Calculations with SevenNet-l3i5, performed in SevenNet, yield the minimum optical phonon frequency and density of the 15 crystals that contain thallium listed below.

```
crystal        structure  min. optical phonon at Γ (cm⁻¹)  density (g/cm³)
Tl3SeO4F          I4/mcm                            -51.4            7.189
LiTlAg2           I4/mmm                             62.0            9.290
Sc2TlAs2P          P-6m2                            -41.5            4.896
AlTlCdTe4            I-4                             42.6            5.674
KNa2TlF6           Fm-3m                           -118.9            3.332
InTlTe2           I4/mcm                             11.1            6.857
TlBiSeS             C2/m                             32.5            7.465
AlTlH4            P4/mmm                             49.9            5.117
Tl2Pb3O5F2        I4/mmm                           -193.0            9.095
TlPd6BBi             P-6                            -52.9           11.984
KTlBr2             P-3m1                             32.0            4.323
Tl3Se3N              R3m                           -354.7            7.526
Tl12Br8NF           P4/m                            -36.7            6.718
Ta2NbTl3B2O12       Amm2                           -133.9            7.645
YGaTl              P-62m                             34.6            8.322
```

For the crystals in the table, the density does not follow the minimum optical phonon frequency in any evident way. The highest minimum optical phonon frequency in the table belongs to LiTlAg2, with 62.0 cm⁻¹, and the lowest to Tl3Se3N, with -354.7 cm⁻¹. In the table, negative frequencies denote imaginary modes. Their presence shows that the structure is not stable in the form considered.